### Computed work function and density of states near the Fermi level of selected films with (11-20) faces

Listed below are the work function and density of states near the Fermi level of 13 films with (11-20) faces. All values were calculated at the PW91 level, with VASP used throughout. Structural relaxation had been performed with PBE before the calculations reported here.

```
crystal	crystal structure	film	work function (eV)	DOS within 0.2 eV of the Fermi level (states/eV per atom)
Ti2C(11-20)	R-3m	7.7 Å	3.140	1.060
La3ScGe3(11-20)	P-6m2	11.7 Å	3.097	0.657
TaNbC2(11-20)	P-6m2	9.3 Å	4.199	0.659
NiPtSi(11-20)	P3m1	7.8 Å	4.996	0.564
AgAu(11-20)	R-3m	8.8 Å	4.630	0.322
RhRu(11-20)	R-3m	8.1 Å	4.418	1.529
MoP(11-20)	WC type	6.5 Å	4.606	0.786
Si5C(11-20)	P3m1	7.2 Å	4.908	0.195
FeNi(11-20)	R-3m	8.8 Å	4.340	1.107
WMoC(11-20)	R3m	7.5 Å	4.190	0.735
Si2GeC(11-20)	P3m1	10.4 Å	4.349	0.177
HfTaO4(11-20)	R-3m	7.1 Å	2.933	0.407
TaS(11-20)	WC type	9.8 Å	4.052	0.652
```

The work function and the density of states near the Fermi level appear to be unrelated within this set.